The table gives the mean nearest-neighbour distance, formation energy and density calculated for 8 crystals that contain nickel. The calculations were performed with UPET at the PET-OMat-S level. No calculation is involved in the mean atomic mass, which is fixed by the formula of each compound.

| crystal | mean nearest-neighbour distance (Å) | formation energy (eV/atom) | density (g/cm³) | mean atomic mass (u) |
|---|---|---|---|---|
| NiS (P4_2/mmc) | 2.196 | -0.35 | 4.76 | 45.38 |
| NiSi2P3 (Imm2) | 2.219 | -0.28 | 3.30 | 34.63 |
| ZnBe2Al2Ni (Pm) | 2.278 | -0.01 | 4.10 | 32.68 |
| TiNi4As2 (P4_2/mnm) | 2.386 | -0.41 | 7.95 | 61.78 |
| NiAs2 (Pa-3) | 2.404 | -0.24 | 7.14 | 69.51 |
| Fe5Ni3 (C2) | 2.447 | 0.00 | 8.32 | 56.91 |
| Ni3Cu (I4/mmm) | 2.494 | 0.03 | 9.07 | 59.91 |
| NbNi (R-3m) | 2.730 | 0.13 | 8.44 | 75.80 |

The highest formation energy in the table is found for NbNi (0.13 eV/atom), and the lowest for TiNi4As2 (-0.41 eV/atom). Crystals with a larger mean nearest-neighbour distance tend to have a higher formation energy as well. An exception is found for TiNi4As2 and NiSi2P3. The mean nearest-neighbour distance of TiNi4As2 is larger (2.386 Å against 2.219 Å), yet its formation energy is lower (-0.41 eV/atom against -0.28 eV/atom).